# Calculated Young's modulus and net spin moment per atom of crystals that contain bismuth

Here we look at 8 crystals that contain bismuth. Their Young's modulus and net spin moment per atom were calculated with r2SCAN, using the unnamed code, and are collected in the table.

```
crystal        structure  Young's modulus (GPa)  net moment per atom (μB)
Gd4BiSbO4         P4/mmm                     90                     2.798
Sr2FeBiO6          Fm-3m                    200                     0.496
Gd4BiSbO4           Pmmn                     91                     2.795
Gd4BiSbN4         P4/mmm                     49                     2.456
ScFeBi2O6             R3                    102                     0.500
CrBiO3               R32                    122                     0.600
LaScFeBiO6            R3                    163                     0.500
DyPtBi      half-Heusler                    110                     1.632
```

The Young's modulus ranges from 49 GPa for Gd4BiSbN4 up to 200 GPa for Sr2FeBiO6. If we order the crystals by Young's modulus, the net spin moment per atom mostly falls along the list.

A case that runs against it is CrBiO3, whose Young's modulus of 122 GPa exceeds the 102 GPa of ScFeBi2O6, while its net spin moment per atom of 0.600 μB is larger than the value for ScFeBi2O6, 0.500 μB. A mean Young's modulus of 77 GPa is found for the 3 crystals that contain gadolinium, and one of 139 GPa for the rest.